Table of maximum zone-centre phonon frequency without LO shift and minimum optical phonon frequency for crystals that contain silver

For 8 crystals that contain silver, the table gives the maximum zone-centre phonon frequency without LO shift and minimum optical phonon frequency as calculated with MACE-MPA-0 in MACE 0.3.16.

| crystal | structure | max. phonon at Γ, no LO shift (cm⁻¹) | min. optical phonon at Γ (cm⁻¹) |
|---|---|---|---|
| Co2AgSn | F-43m | 182.99 | 55 |
| Ni3CuAg2Sn2 | Pm | 198.34 | 52 |
| Zn2GaAgTe4 | I-42m | 190.86 | 40 |
| Ca2AgIO6 | Fm-3m | 671.21 | −230 |
| La2AgIrSb2 | R3m | 138.41 | 44 |
| CoAgC2 | Amm2 | 822.52 | −156 |
| AgSbSO | P3m1 | 730.19 | −133 |
| Ta2AgAu | Pmmm | 163.02 | 71 |

On the whole, the maximum zone-centre phonon frequency without LO shift is lower where the minimum optical phonon frequency is higher. The tendency does not hold for Co2AgSn and La2AgIrSb2: Co2AgSn has the higher minimum optical phonon frequency, 55 cm⁻¹ against 44 cm⁻¹, but a higher maximum zone-centre phonon frequency without LO shift, 182.99 cm⁻¹ against 138.41 cm⁻¹. Looking at the maximum zone-centre phonon frequency without LO shift column, the highest value belongs to CoAgC2 (822.52 cm⁻¹) and the lowest to La2AgIrSb2 (138.41 cm⁻¹). When reading the phonon frequencies below, treat any negative value as an imaginary frequency. Such a frequency shows that the structure is not stable in this form.